# A comparison of surface energy and mean nearest-neighbour distance among films that contain molybdenum

For 6 films that contain molybdenum, the surface energy and mean nearest-neighbour distance were calculated with PET-OMat-S using UPET 0.3.1, and the results are collected in the following table.

```
crystal,crystal structure,film,surface energy (J/m²),mean nearest-neighbour distance (Å)
W2Mo(001),I4/mmm,9.4 Å,3.878,2.6509
W4Mo(100),C2/m,19.3 Å,3.434,2.6803
TiMo(100),Cmmm,6.4 Å,2.312,2.5695
VMo4Si2Ge(101),I4/mcm,8.6 Å,2.033,2.5351
NbWMoSi6(100),Fmm2,4.6 Å,1.896,2.5335
HfMoN2(11-20),P-6m2,6.0 Å,1.107,2.0879
```

In these crystals, a higher surface energy generally goes along with a larger mean nearest-neighbour distance. The trend does not hold for every pair. For W2Mo(001) the surface energy is 3.878 J/m², higher than the 3.434 J/m² of W4Mo(100), but the mean nearest-neighbour distance of W2Mo(001) is 2.6509 Å, which is smaller than the 2.6803 Å found for W4Mo(100). The mean nearest-neighbour distance ranges from 2.0879 Å for HfMoN2(11-20) to 2.6803 Å for W4Mo(100).